Calculated effective electron mass and mean nearest-neighbour distance of crystals that contain indium

The following table reports calculated effective electron mass and mean nearest-neighbour distance for 8 crystals that contain indium, obtained with PBE in SIESTA 5.4.2. The mean atomic mass listed in the table is not a calculated quantity but follows directly from the chemical formula.

| crystal | electron mass (mₑ) | mean nearest-neighbour distance (Å) | mean atomic mass (u) |
|---|---|---|---|
| ScInSi2O7 (C2/m) | 0.49 | 1.7364 | 29.8 |
| La4Sc3InO12 (P-1) | 1.97 | 2.1731 | 49.9 |
| Zn2AlGa2InO8 (C2/m) | 0.23 | 1.9965 | 38.6 |
| ScAlGaIn3N6 (Cm) | 0.15 | 2.0277 | 47.5 |
| ScGa2InO6 (R3) | 0.28 | 2.0107 | 39.5 |
| Al2GaInS6 (R3) | 0.13 | 2.4357 | 43.1 |
| RbMgInP2 (P-4m2) | 0.19 | 2.8047 | 57.3 |
| Sc5In2N7 (C2/m) | 0.46 | 2.2406 | 39.5 |

For the majority of entries, a crystal whose mean nearest-neighbour distance is larger than that of another also has a higher mean atomic mass. Comparing Al2GaInS6 and La4Sc3InO12 shows a deviation from this behaviour, since Al2GaInS6 combines a larger mean nearest-neighbour distance (2.4357 Å against 2.1731 Å) with a mean atomic mass that is lower (43.1 u against 49.9 u).

Another deviation is found when Sc5In2N7 is compared with ScAlGaIn3N6. The larger mean nearest-neighbour distance belongs to Sc5In2N7 (2.2406 Å, compared with 2.0277 Å for ScAlGaIn3N6), but the mean atomic mass of Sc5In2N7, 39.5 u, is lower than that of ScAlGaIn3N6, 47.5 u. Values of the mean nearest-neighbour distance span the interval between 1.7364 Å, found for ScInSi2O7, and 2.8047 Å, found for RbMgInP2.